**Results for platinum-doped crystals: gap between filled and empty levels and maximum atomic spin moment**

This table collects gap between filled and empty levels and maximum atomic spin moment for 10 platinum-doped crystals, all obtained from HSE06 calculations in VASP. Before these calculations, all structures had been relaxed with r2SCAN.

| crystal | crystal structure | defect | gap between filled and empty levels (eV) | max. spin moment of an atom (μB) |
|---|---|---|---|---|
| LiNbO3 | R3c | Pt-doped, cell of 40 atoms | 0.93 | 0.41 |
| RbLiSe | P4/nmm | Pt-doped, cell of 24 atoms | 1.16 | 0.59 |
| Al2O3 | R-3c | Pt-doped, cell of 40 atoms | 1.66 | 0.60 |
| WO3 | P4/nmm | Pt-doped, cell of 32 atoms | 0.29 | 0.84 |
| ZnS | P6_3mc | Pt-doped, cell of 32 atoms | 0.00 | 0.97 |
| ZnSe | wurtzite | Pt-doped, cell of 36 atoms | 1.06 | 1.00 |
| ZnO | wurtzite | Pt-doped, cell of 36 atoms | 1.66 | 1.32 |
| GaN | wurtzite | Pt-doped, cell of 36 atoms | 1.74 | 1.48 |
| SrNi4O8 | R-3m | Pt-doped, cell of 26 atoms | 0.00 | 1.69 |
| BiFeO3 | R3c | Pt-doped, cell of 40 atoms | 0.00 | 4.12 |

Sorting by gap between filled and empty levels gives no clear ordering of the maximum atomic spin moment.